Comparing change in volume per atom and distance to the site's neighbours across point defects in crystals that contain indium

Here we have calculated the change in volume per atom and distance to the site's neighbours for 10 point defects in crystals that contain indium, using r2SCAN+SOC as the method and the unnamed code as the program, and collected the results in a table.

```
crystal    crystal structure                      defect  change in volume (%)  mean distance to neighbours (Å)
Sc9ZrIn2              P4/mmm  Hf-doped, cell of 24 atoms                  −0.5                            3.199
Ga3In2Sb5                R3m  Pb-doped, cell of 30 atoms                   1.3                            2.912
InAs               rock salt  Se-doped, cell of 32 atoms                   0.4                            2.888
InS                     Pnnm                    12.5% Te                  −6.3                            2.876
InNi               CsCl type  Zn-doped, cell of 32 atoms                  −1.4                            2.619
BaIn2O4               P2_1/m  Pb-doped, cell of 28 atoms                   2.1                            2.345
GaInTe2               I4/mcm                     6.25% S                  −1.2                            2.303
In2Ni3Se2               R-3m   S-doped, cell of 28 atoms                  −0.8                            2.143
InN                 wurtzite  Rh-doped, cell of 36 atoms                  −0.5                            2.003
AlInO3                   R3c  Ge-doped, cell of 40 atoms                   1.1                            1.922
```

Sorting the table by change in volume per atom leaves the values of distance to the site's neighbours in no recognisable order, so the two appear unrelated in this set. If we sort the table by distance to the site's neighbours, Hf-doped Sc9ZrIn2 comes out on top with 3.199 Å, and Ge-doped AlInO3 sits at the bottom with 1.922 Å.